Table of crystals of space group P4/mmm that contain oxygen: net spin moments per atom

Below, the net spin moments per atom of 11 crystals of space group P4/mmm that contain oxygen are shown. These values were obtained from PBEsol calculations in GPAW 26.7.0. The mean atomic mass is fixed by the formula. It is not obtained from the calculations.

```
crystal,mean atomic mass (u),net moment per atom (μB)
Ba2FeSnO6,54.5,0.4
Sr2VBiO6,53.1,0.1
ZrCo2PbO6,51.2,0.0
TiTaO4,48.8,0.2
Sr2VSbO6,44.4,0.2
Sr2VAsO6,39.7,0.1
SrFeNO2,37.9,0.4
MnNiO2,36.4,1.5
CaFeO2,32.0,0.7
KVO2,30.5,0.5
Ca3MnO4,29.9,0.6
```

At the top of the range in net spin moment per atom stands MnNiO2, with 1.5 μB. At the bottom stands ZrCo2PbO6, with 0.0 μB. When the crystals are compared, a larger net spin moment per atom is usually matched by a lower mean atomic mass. Ba2FeSnO6 is an exception. Its net spin moment per atom is larger than that of Sr2VAsO6 (0.4 μB against 0.1 μB). Yet its mean atomic mass, 54.5 u, is higher than that of Sr2VAsO6, 39.7 u. A further exception is given by MnNiO2 and KVO2. The net spin moment per atom of MnNiO2 is larger, 1.5 μB compared with 0.5 μB. Its mean atomic mass, however, is higher: 36.4 u for MnNiO2, 30.5 u for KVO2. No steady rise or fall in net spin moment per atom is found down the group: Sr2VAsO6 0.1 μB, Sr2VSbO6 0.2 μB, Sr2VBiO6 0.1 μB. Only one element is changed.